# Formation energy, mean nearest-neighbour distance and Fermi velocity of crystals of space group R-3m that contain molybdenum

Below, the table shows the formation energy, mean nearest-neighbour distance and Fermi velocity of 14 crystals of space group R-3m that contain molybdenum, as we calculate them with PBE in CP2K 2026.2.

| crystal | formation energy (eV/atom) | mean nearest-neighbour distance (Å) | mean Fermi velocity (×10⁵ m/s) |
|---|---|---|---|
| VMoC2 | -0.208 | 2.11 | 4.98 |
| Mo2N | -0.252 | 2.16 | 4.00 |
| ZrMoC2 | -0.473 | 2.24 | 4.99 |
| TiMoSi2 | -0.134 | 2.52 | 3.56 |
| ZrMoSi2 | -0.264 | 2.56 | 3.29 |
| ZrMoGe2 | -0.161 | 2.63 | 3.04 |
| CuMo | 0.357 | 2.68 | 5.78 |
| TiMo | 0.181 | 2.69 | 4.08 |
| TiMo3 | -0.108 | 2.73 | 5.29 |
| WMo3 | 0.002 | 2.74 | 7.46 |
| NbMo | 0.257 | 2.75 | 5.81 |
| TaMo | 0.222 | 2.76 | 5.62 |
| NbMo3 | -0.076 | 2.76 | 7.36 |
| TaMo3 | -0.098 | 2.77 | 7.43 |

The mean nearest-neighbour distance ranges from 2.11 Å for VMoC2 up to 2.77 Å for TaMo3. The Fermi velocity and the mean nearest-neighbour distance mostly rise together: a higher Fermi velocity usually comes with a larger mean nearest-neighbour distance. Compared with ZrMoGe2, VMoC2 goes against the trend. It has a higher Fermi velocity, 4.98 ×10⁵ m/s instead of 3.04 ×10⁵ m/s, and still its mean nearest-neighbour distance of 2.11 Å is smaller than the 2.63 Å of ZrMoGe2. We see a steady rise of the mean nearest-neighbour distance along ZrMoC2 2.24 Å, ZrMoSi2 2.56 Å, ZrMoGe2 2.63 Å, where each step swaps one element for the next heavier member of its group.